Calculations with r2SCAN in GPAW gave the minimum direct gap and effective electron mass of the 7 crystals of space group Amm2 listed here. Structural relaxation had been carried out earlier with a different method, PBE. Unlike the other columns, the mean atomic mass was derived from the formula rather than calculated.

| crystal | mean atomic mass (u) | minimum direct gap (eV) | electron mass (mₑ) |
|---|---|---|---|
| Ba3Ti2PbO9 | 57.3 | 2.065 | 0.55 |
| Zn3CdO4 | 46.6 | 0.704 | 0.15 |
| CaZn3O4 | 37.5 | 1.632 | 0.26 |
| MgZn3O4 | 35.6 | 1.697 | 0.25 |
| Li8GePbO8 | 25.7 | 2.366 | 0.67 |
| BaB2C6 | 25.7 | 0.771 | 0.62 |
| Li8TiGeO8 | 16.9 | 5.057 | 1.13 |

A larger effective electron mass mostly went together with a larger minimum direct gap. Compared with MgZn3O4, BaB2C6 had a larger effective electron mass, 0.62 mₑ against 0.25 mₑ, but a smaller minimum direct gap, 0.771 eV against 1.697 eV, contrary to the tendency. Averaged over the 3 crystals that contain zinc, the effective electron mass was 0.22 mₑ, and over the rest 0.74 mₑ.

Some of these crystals exist only on paper, and calculations of this kind did not show whether all of them can be made.